Computed volumes per atom for crystals of space group R-3m

Using the unnamed code at the PBE level, I obtained the volumes per atom of 9 crystals of space group R-3m, as listed below. I did not calculate the mean atomic mass. It is fixed by the chemical formula alone.

```
crystal	volume per atom (Å³)	mean atomic mass (u)
CaF2	13.9	26.02
BaBeC5	15.6	29.49
RuSi4	14.2	42.68
RbP3	38.1	44.60
Zn3O2	11.4	45.63
Ga2P3	17.4	46.47
TaNiN2	12.3	66.91
Mo3H	14.7	72.21
Bi4Te3	36.0	174.10
```

Sorting the crystals by volume per atom does not bring their mean atomic mass into any recognisable order. I find the largest volume per atom for RbP3 (38.1 Å³) and the smallest for Zn3O2 (11.4 Å³).